This page collects the calculated degree of spin polarisation near the Fermi level, density of states near the Fermi level and net spin moment per atom of 9 crystals that contain iron, obtained with LDA in SIESTA 5.4.2. All crystal structures had been relaxed with another method, r2SCAN, before these runs.

| crystal | structure | degree of spin polarisation (%) | DOS within 0.2 eV of the Fermi level (states/eV per atom) | net moment per atom (μB) |
|---|---|---|---|---|
| FeNi6Pd | P4/mmm | 66.77 | 1.196 | 0.833 |
| MnFeCo2Ni4 | Pmm2 | 10.53 | 1.098 | 1.367 |
| FeHO2 | Pmn2_1 | 52.41 | 1.064 | 0.792 |
| Mg2FeBr6 | Fm-3m | 24.64 | 0.818 | 0.425 |
| Fe5Ni2Pd2Pt | P4mm | 59.34 | 0.807 | 1.645 |
| HfFe2PbO6 | R32 | 42.93 | 0.625 | 0.719 |
| BaHfFe2O6 | R32 | 47.18 | 0.538 | 0.740 |
| Ca2TaFeO6 | P4/mmm | 49.33 | 0.279 | 0.341 |
| Ba2NbFeO6 | P4/mmm | 42.85 | 0.262 | 0.399 |

- On the whole, the density of states near the Fermi level is higher where the net spin moment per atom is larger.
- Not all crystals follow this. Fe5Ni2Pd2Pt has a larger net spin moment per atom than FeNi6Pd (1.645 μB against 0.833 μB) but a lower density of states near the Fermi level (0.807 states/eV per atom against 1.196 states/eV per atom).
- Mean density of states near the Fermi level: 1.034 states/eV per atom for the 3 crystals that contain nickel, 0.598 states/eV per atom for the others.